**Calculated density and mean nearest-neighbour distance of crystals that contain arsenic**

Calculations with rVV10 in Quantum ESPRESSO 7.5 give the density and mean nearest-neighbour distance of 13 crystals that contain arsenic, collected in the table. The mean atomic mass requires no calculation, as the formula determines it.

```json
[
  {"crystal": "SnAs2H22C16Br6F2", "structure": "P-1", "density (g/cm³)": 2.514, "mean nearest-neighbour distance (Å)": 1.3984, "mean atomic mass (u)": 20},
  {"crystal": "B2AsN", "structure": "P-4m2", "density (g/cm³)": 4.631, "mean nearest-neighbour distance (Å)": 1.8044, "mean atomic mass (u)": 28},
  {"crystal": "AsP3", "structure": "Cm", "density (g/cm³)": 3.265, "mean nearest-neighbour distance (Å)": 2.2919, "mean atomic mass (u)": 42},
  {"crystal": "BAs", "structure": "P6_3/mmc", "density (g/cm³)": 3.751, "mean nearest-neighbour distance (Å)": 1.9688, "mean atomic mass (u)": 43},
  {"crystal": "AlBAs2", "structure": "P-6m2", "density (g/cm³)": 3.194, "mean nearest-neighbour distance (Å)": 2.2096, "mean atomic mass (u)": 47},
  {"crystal": "AlAs", "structure": "zinc blende", "density (g/cm³)": 3.539, "mean nearest-neighbour distance (Å)": 2.4948, "mean atomic mass (u)": 51},
  {"crystal": "AlGa2As3", "structure": "P3m1", "density (g/cm³)": 4.494, "mean nearest-neighbour distance (Å)": 2.4980, "mean atomic mass (u)": 65},
  {"crystal": "SrZn2As2", "structure": "P-3m1", "density (g/cm³)": 5.256, "mean nearest-neighbour distance (Å)": 2.6965, "mean atomic mass (u)": 74},
  {"crystal": "In2AsP", "structure": "P-4m2", "density (g/cm³)": 4.969, "mean nearest-neighbour distance (Å)": 2.6165, "mean atomic mass (u)": 84},
  {"crystal": "In2AsP", "structure": "P4/mmm", "density (g/cm³)": 6.048, "mean nearest-neighbour distance (Å)": 2.8420, "mean atomic mass (u)": 84},
  {"crystal": "InAs", "structure": "zinc blende", "density (g/cm³)": 5.331, "mean nearest-neighbour distance (Å)": 2.6775, "mean atomic mass (u)": 95},
  {"crystal": "Sn2AsBr", "structure": "Amm2", "density (g/cm³)": 5.573, "mean nearest-neighbour distance (Å)": 2.8754, "mean atomic mass (u)": 98},
  {"crystal": "LaAs", "structure": "rock salt", "density (g/cm³)": 5.905, "mean nearest-neighbour distance (Å)": 3.1095, "mean atomic mass (u)": 107}
]
```

With 3.1095 Å, LaAs shows the largest mean nearest-neighbour distance. SnAs2H22C16Br6F2 shows the smallest, with 1.3984 Å. In most cases, the mean atomic mass is higher where the mean nearest-neighbour distance is larger. The trend does not hold for SrZn2As2 and In2AsP (P-4m2). Although the mean nearest-neighbour distance of SrZn2As2 is larger (2.6965 Å versus 2.6165 Å), its mean atomic mass, 74 u, is lower than that of In2AsP (P-4m2), 84 u.